The table below holds the degree of spin polarisation near the Fermi level and maximum atomic spin moment for 14 crystals that contain chromium. All values are computed with LDA in VASP. I took the crystal structures as relaxed with PBE and did not relax them again.

| crystal | degree of spin polarisation (%) | max. spin moment of an atom (μB) |
|---|---|---|
| CrSb2 (I4/mcm) | 23.9 | 2.011 |
| TiCrN2 (P4/mmm) | 21.4 | 2.230 |
| MnCrTe2 (R3m) | 20.2 | 4.151 |
| CrCuF4 (Cmmm) | 96.9 | 2.939 |
| HfCrN2 (P-3m1) | 21.9 | 2.160 |
| MnCrSe2 (Imm2) | 6.2 | 3.693 |
| TiCrC (P3m1) | 5.6 | 0.179 |
| TiCrPb2O6 (P4/mmm) | 95.4 | 1.842 |
| CrSi (P6_3/mmc) | 26.0 | 1.673 |
| MnCr2Fe (P4/mmm) | 42.0 | 1.355 |
| TiCrSe3 (R3c) | 34.1 | 2.410 |
| TiCrS3 (R3c) | 80.7 | 2.110 |
| Nb3Cr2N5 (C2/m) | 21.4 | 2.261 |
| CrFeTe2 (Imm2) | 29.1 | 3.180 |

I could not find a clear link between the maximum atomic spin moment and the degree of spin polarisation near the Fermi level in these data. I find the largest maximum atomic spin moment for MnCrTe2 (4.151 μB) and the smallest maximum atomic spin moment for TiCrC (0.179 μB).